## Computed lattice parameter a and formation energy of crystals of space group Pm-3n

Listed here are 9 crystals of space group Pm-3n together with their lattice parameter a and formation energy. The calculations used HSE06 as implemented in the unnamed plane-wave code. Unlike the other columns, the mean atomic mass needs no calculation beyond the formula.

\begin{tabular}{lrrr}
\hline
crystal & mean atomic mass (u) & a (Å) & formation energy (eV/atom) \\
\hline
Re3Sn & 169.3 & 5.02 & 0.69 \\
Re3Ge & 157.8 & 4.88 & 0.49 \\
Re3Si & 146.7 & 4.82 & 0.22 \\
Nb3Ni & 84.4 & 5.05 & -0.03 \\
IrMo3 & 120.0 & 4.94 & -0.05 \\
PtMo3 & 120.7 & 4.96 & -0.07 \\
Fe3As & 60.6 & 4.72 & -0.15 \\
Nb3Ge & 87.8 & 5.13 & -0.38 \\
Nb3Rh & 95.4 & 5.13 & -0.39 \\
\hline
\end{tabular}

As a rule, the entries with a higher formation energy are also those with a higher mean atomic mass. The trend does not hold for Nb3Ni and PtMo3. Although the formation energy of Nb3Ni is higher (-0.03 eV/atom versus -0.07 eV/atom), its mean atomic mass is lower (84.4 u versus 120.7 u). The mean formation energy is 0.47 eV/atom among the 3 crystals that contain rhenium and -0.18 eV/atom among the others.